For 6 crystals of space group P3m1, the formation energy, volume per atom and Fermi velocity listed here come from calculations with SCAN, carried out in VASP. The mean atomic mass listed in the table is not a result of the calculations. It follows directly from the chemical formula.

| crystal | formation energy (eV/atom) | volume per atom (Å³) | mean Fermi velocity (×10⁵ m/s) | mean atomic mass (u) |
|---|---|---|---|---|
| TaSiC2 | 0.05 | 12.20 | 3.42 | 58.3 |
| NbSiC2 | 0.07 | 12.26 | 3.02 | 36.3 |
| Co2AgRh | 0.17 | 13.09 | 4.13 | 82.2 |
| ZrWC | -0.36 | 14.28 | 2.18 | 95.7 |
| ZrWSi | 0.08 | 17.93 | 4.09 | 101.0 |
| ZrWGe | 0.10 | 18.44 | 3.97 | 115.9 |

There is a general trend linking the two properties. Crystals whose formation energy is higher mostly have a Fermi velocity that is higher too. Not every crystal follows suit. Although NbSiC2 exceeds TaSiC2 in formation energy, with 0.07 eV/atom against 0.05 eV/atom, its Fermi velocity of 3.02 ×10⁵ m/s is lower than that of TaSiC2, which is 3.42 ×10⁵ m/s. Taken as a group, the 3 crystals that contain carbon reach an average Fermi velocity of 2.87 ×10⁵ m/s, whereas the rest average 4.06 ×10⁵ m/s.